# Results for crystals of four elements: degrees of spin polarisation near the Fermi level

Using PBE in GPAW 26.7.0, we computed the degrees of spin polarisation near the Fermi level of 10 crystals of four elements. The table summarizes these results. Before computing these properties, we relaxed each structure with LDA. The mean atomic mass is not a computed result. It follows directly from the chemical formula.

| crystal | mean atomic mass (u) | degree of spin polarisation (%) |
|---|---|---|
| Mn2Al2GePb (P4mm) | 73.9 | 63.78 |
| Mn2Al2SnPb (P4mm) | 81.6 | 56.65 |
| FeCoRuSi (F-43m) | 61.0 | 39.86 |
| Mn2Co4GeSb (R-3m) | 67.5 | 36.14 |
| InCoCuAu (F-43m) | 108.6 | 28.96 |
| TaNbCrC3 (P3m1) | 60.3 | 23.40 |
| CaRu2PbO6 (I-42m) | 54.5 | 20.17 |
| MnNi3B2C2 (P-6m2) | 34.6 | 17.87 |
| FeCoPb2O6 (Fm-3m) | 62.5 | 9.51 |
| MnPd3B2C2 (P-6m2) | 52.5 | 7.41 |

In most cases, the crystals with a higher degree of spin polarisation near the Fermi level also have a higher mean atomic mass. The trend does not hold for Mn2Al2GePb and InCoCuAu. Mn2Al2GePb has a degree of spin polarisation near the Fermi level of 63.78 %, which is higher than the 28.96 % of InCoCuAu. Its mean atomic mass of 73.9 u is still lower than the 108.6 u of InCoCuAu. The trend likewise fails for TaNbCrC3 and FeCoPb2O6. With 23.40 % against 9.51 %, TaNbCrC3 has the higher degree of spin polarisation near the Fermi level. The mean atomic mass of TaNbCrC3 (60.3 u) is still lower than that of FeCoPb2O6 (62.5 u).